Computed defect formation energy and maximum shift of a host atom for point defects in crystals that contain tantalum

Listed below are 6 point defects in crystals that contain tantalum with their defect formation energy and maximum shift of a host atom, all calculated with PBE using VASP 6.6.1.

| crystal | crystal structure | defect | defect formation energy (eV) | max. shift of a host atom (Å) |
|---|---|---|---|---|
| TaAl6Cu2Mo2 | Cm | Al vacancy (next to 6 Al, 2 Cu, 3 Mo and 1 Ta), cell of 32 atoms | 2.2 | 0.427 |
| TaWCN | Pmm2 | W vacancy, cell of 31 atoms | 3.8 | 0.141 |
| Hf2Ta3C5 | C2/m | Ta vacancy (site 2 of 2), cell of 29 atoms | 5.3 | 0.117 |
| HfTaN2 | P-6m2 | Hf vacancy, cell of 35 atoms | 1.1 | 0.082 |
| TaNbAl6 | C2/m | Nb-on-Al antisite (next to 8 Al, 3 Nb and 1 Ta), cell of 24 atoms | 1.7 | 0.055 |
| ZrTa2C3 | P-3m1 | Ta-on-Zr antisite, cell of 24 atoms | 0.8 | 0.048 |

The defect formation energy ranges from 0.8 eV for the Ta-on-Zr antisite in ZrTa2C3 to 5.3 eV for the Ta vacancy in Hf2Ta3C5. Most crystals with a higher defect formation energy also show a larger maximum shift of a host atom. The Ta vacancy in Hf2Ta3C5 and the Al vacancy in TaAl6Cu2Mo2 are one exception to this tendency: the Ta vacancy in Hf2Ta3C5 has the higher defect formation energy (5.3 eV against 2.2 eV), yet its maximum shift of a host atom is smaller (0.117 Å against 0.427 Å). Crystals that contain carbon, 3 in number, have a mean defect formation energy of 3.3 eV, while the rest average 1.7 eV. All defects are neutral. Their energies refer to atoms exchanged with the pure elements.